**Films with (100) faces: work function and density of states near the Fermi level**

For this table we took 10 films with (100) faces and ran vdW-DF-C09 calculations in SIESTA 5.4.2 to get their work function and density of states near the Fermi level. The structures we used had already been relaxed with PBEsol, a different method from the one used here.

```
crystal	crystal structure	film	work function (eV)	DOS within 0.2 eV of the Fermi level (states/eV per atom)
NbW8(100)	–	10 Å, W at the surface	3.8	0.727
TaNb(100)	P2_1/m	11.2 Å	3.6	1.258
NbNi3(100)	I4/mmm	5.4 Å	4.3	1.142
Al4CuRu(100)	I422	8.9 Å	4.2	0.565
ZrCuSn2(100)	P4/nmm	6.2 Å	4.1	0.821
TaNb3V2C6(100)	C2/m	4.6 Å	4.2	0.668
Pt2SiGe(100)	Pmma	4.9 Å	4.9	0.173
TaWSi4(100)	Cmmm	6.9 Å	4.2	0.712
TaCrO4(100)	Cmmm	9.7 Å	4.9	0.408
NiSi(100)	Pmmn	7.4 Å	4.8	0.448
```

We grouped together the 4 crystals that contain niobium. Their work function averaged 4.0 eV, while the other crystals averaged 4.5 eV. On the whole, density of states near the Fermi level and work function pulled in opposite directions here. Where the density of states near the Fermi level was higher, the work function was mostly smaller. An exception we marked was NbNi3(100). Its density of states near the Fermi level of 1.142 states/eV per atom was higher than the 0.727 states/eV per atom of NbW8(100), but its work function of 4.3 eV came out larger than the 3.8 eV of NbW8(100).